# Crystals of space group C2 that contain oxygen: mean nearest-neighbour distance, band gap and formation energy

The following table gathers calculated mean nearest-neighbour distance, band gap and formation energy for 14 crystals of space group C2 that contain oxygen. The calculations were performed in the unnamed code at the PBEsol level. The column giving the mean atomic mass is derived from the formula, not from the calculations.

| crystal | mean atomic mass (u) | mean nearest-neighbour distance (Å) | band gap (eV) | formation energy (eV/atom) |
|---|---|---|---|---|
| Si2CO6 | 18.2 | 1.486 | 6.16 | -2.2061 |
| Si3CO8 | 18.7 | 1.522 | 5.83 | -2.3472 |
| LuYSi2O7 | 39.3 | 1.740 | 4.73 | -3.2899 |
| TiSi2GeO8 | 25.4 | 1.651 | 4.47 | -2.5727 |
| Li4HfCO6 | 26.2 | 1.692 | 4.33 | -2.2348 |
| Li4ZrCO6 | 18.9 | 1.692 | 4.32 | -2.2279 |
| Li4TiCO6 | 15.3 | 1.660 | 4.18 | -2.2258 |
| HfZnSi2O7 | 37.5 | 1.704 | 4.04 | -2.7689 |
| Na8Ti3SnO12 | 26.6 | 2.083 | 2.98 | -2.2823 |
| Zn2Cd3Sn3O8 | 59.5 | 2.049 | 0.75 | -1.1382 |
| Li4VCO6 | 15.6 | 1.661 | 0.33 | -2.0436 |
| AlInS2O | 44.4 | 2.158 | 0.26 | -1.1955 |
| Nb6SiC2O3 | 54.8 | 2.237 | 0.00 | -0.9711 |
| LiVP3HO10 | 19.5 | 1.526 | 0.00 | -2.1276 |

On the whole, crystals with a larger band gap have a lower formation energy, though the tendency is not without exceptions. Compare Si2CO6 with HfZnSi2O7. With 6.16 eV against 4.04 eV, Si2CO6 has a larger band gap, yet its formation energy of -2.2061 eV/atom is higher than the -2.7689 eV/atom of HfZnSi2O7. The 6 crystals that contain silicon have a mean band gap of 4.21 eV, the remainder one of 2.14 eV. Down the group, the band gap increases steadily: Li4TiCO6 4.18 eV, Li4ZrCO6 4.32 eV, Li4HfCO6 4.33 eV.